For each of 20 crystals that contain zirconium, maximum zone-centre phonon frequency without LO shift and formation energy are given. These were obtained with MACE-MPA-0+D3(BJ), run in MACE 0.3.16. Whether each of these crystals can be made is not shown by such calculations, and some are known only on paper.

```
crystal	max. phonon at Γ, no LO shift (cm⁻¹)	formation energy (eV/atom)
ZrMnIrGe (F-43m)	214.9	-0.40
Zr2Hf3Se10 (P-3m1)	231.0	-1.37
ZrHf4Se10 (P-3m1)	231.3	-1.37
ZrS3 (P2_1/m)	490.5	-1.36
ZrHfO4 (I-4m2)	569.1	-3.64
Y2ZrO5 (C2/c)	665.5	-3.67
Zr3HfO8 (P1)	707.6	-3.64
ZrHfO4 (P2_1/c)	752.4	-3.64
LaZrNO2 (Imma)	752.6	-2.91
ZrTiSn2O6 (Pmm2)	754.1	-2.54
BaSrZr2O6 (Imm2)	759.0	-3.47
BaSrZr2O6 (I-42m)	762.6	-3.47
LiZr2BiO6 (Pmm2)	766.3	-2.71
BaZrHfPbO6 (I-4)	767.5	-3.13
Ca2ZrTiO6 (Pmm2)	769.2	-3.33
MgZrHfPbO6 (I-4)	804.5	-2.88
CaZrO3 (I4/mcm)	809.8	-3.43
BaSr2Zr3O9 (P4/mmm)	812.0	-3.44
ZrTi2Pb3O9 (Pm)	824.3	-2.55
Mg2ZrTiO6 (Pmm2)	836.3	-2.92
```

Of all entries, ZrMnIrGe has the highest formation energy (−0.40 eV/atom) and Y2ZrO5 the lowest (−3.67 eV/atom). No consistent trend links the maximum zone-centre phonon frequency without LO shift to the formation energy across these crystals. The mean formation energy is −3.21 eV/atom for the 16 crystals that contain oxygen and −1.12 eV/atom for all others.